**Calculated mean nearest-neighbour distance and density: crystals of space group P3_221**

The table below collects the mean nearest-neighbour distance and density for 10 crystals of space group P3_221, computed with MACE-MPA-0 in MACE 0.3.16. The mean atomic mass column isn't a calculated result, since it simply follows from the formula.

| crystal | mean atomic mass (u) | mean nearest-neighbour distance (Å) | density (g/cm³) |
|---|---|---|---|
| HgTe | 164 | 2.75 | 8.164 |
| HgSe | 140 | 2.55 | 7.946 |
| AlBiO4 | 50 | 1.83 | 5.133 |
| HfO2 | 70 | 1.96 | 5.083 |
| GeO2 | 35 | 1.76 | 4.031 |
| SiSe2 | 62 | 2.31 | 3.910 |
| CO2 | 15 | 1.40 | 3.300 |
| AlNO4 | 17 | 1.45 | 2.828 |
| SiO2 | 20 | 1.63 | 2.487 |
| TiO2 | 27 | 1.83 | 2.242 |

Most of the time, the crystal with the larger mean nearest-neighbour distance is also the one with the higher mean atomic mass. Take SiSe2 and HfO2, though. The mean nearest-neighbour distance of SiSe2 is larger, 2.31 Å to 1.96 Å, but its mean atomic mass, at 62 u, is lower than the 70 u of HfO2.